## Table of density of states near the Fermi level, work function and surface energy for films that contain silicon

We calculated the density of states near the Fermi level, work function and surface energy of 9 films that contain silicon. The method was PBEsol, and the program was VASP 6.6.1. The results are in the table.

| crystal | crystal structure | film | DOS within 0.2 eV of the Fermi level (states/eV per atom) | work function (eV) | surface energy (J/m²) |
|---|---|---|---|---|---|
| Pt2SiGe(001) | P2_1 | 16.3 Å | 0.31 | 4.781 | 0.906 |
| Si4C(11-20) | R3m | 7.0 Å | 0.18 | 4.917 | 0.975 |
| Si3C(11-20) | R3m | 6.7 Å | 0.34 | 4.810 | 1.134 |
| PdPtSi(10-10) | P-62m | 22.2 Å | 0.22 | 4.957 | 1.855 |
| CaCo2Si2(100) | I4/mmm | 5.8 Å | 0.81 | 4.154 | 2.001 |
| HfSi2(100) | Cmcm | 7.3 Å | 0.65 | 4.638 | 2.164 |
| Hf2SiC(100) | Pmn2_1 | 6.4 Å | 0.39 | 4.147 | 2.333 |
| HfPtSi2(010) | Pmc2_1 | 6.8 Å | 0.68 | 3.432 | 2.663 |
| VReSi4(100) | C2/m | 19.1 Å | 0.37 | 4.498 | 2.683 |

We saw a tendency in the table. Where the work function was larger, the density of states near the Fermi level was mostly lower. Compare Si3C(11-20) with Pt2SiGe(001). The work function of Si3C(11-20) was 4.810 eV, that of Pt2SiGe(001) was 4.781 eV. The density of states near the Fermi level came to 0.34 states/eV per atom and 0.31 states/eV per atom. So the density of states near the Fermi level of Si3C(11-20) was higher, against the tendency. Of all the crystals, CaCo2Si2(100) reached the highest density of states near the Fermi level: 0.81 states/eV per atom. Si4C(11-20) had the lowest density of states near the Fermi level: 0.18 states/eV per atom. Among the crystals that contain carbon, 3 in all, the density of states near the Fermi level averaged 0.30 states/eV per atom. The remaining crystals averaged 0.51 states/eV per atom. CaCo2Si2(100) and Hf2SiC(100) had nearly the same work function, 4.154 eV and 4.147 eV. Their density of states near the Fermi level differed clearly: 0.81 states/eV per atom against 0.39 states/eV per atom.